What follows are calculated minimum direct gap and mean nearest-neighbour distance for 17 crystals of three elements. I did the calculations in Quantum ESPRESSO 7.5 at the PBEsol level.

```
crystal   structure  minimum direct gap (eV)  mean nearest-neighbour distance (Å)
BC2N         P222_1                      2.0                                 1.55
HfTiO4        F-43m                      4.1                                 1.83
MgAs2O6    P4_2/mnm                      0.7                                 1.86
Li2AgN       P4/mmm                      0.8                                 1.98
GaInN2       P6_3mc                      0.2                                 1.98
K2MoO4       spinel                      4.6                                 2.04
GaInN2         Cmmm                      0.5                                 2.16
SrHfN2         R-3m                      0.8                                 2.34
ZrTiS4       P2_1/m                      0.4                                 2.47
Mg3Hg2S5      I-4m2                      1.0                                 2.48
LaAlSe3        R-3c                      0.6                                 2.61
InAgBr2         R3m                      1.8                                 2.75
Ge3Te2Se      P-3m1                      0.2                                 2.87
Rb2TeBr6      Fm-3m                      2.1                                 2.95
Ca2SbBr       P-6m2                      1.3                                 3.02
Cs6Br4O        R-3c                      2.1                                 3.12
NaBiTe2        R-3m                      1.3                                 3.15
```

There is no pattern I can make out linking minimum direct gap to mean nearest-neighbour distance for these crystals. For the 4 crystals that contain oxygen I get a mean minimum direct gap of 2.9 eV, against 1.0 eV for all the others.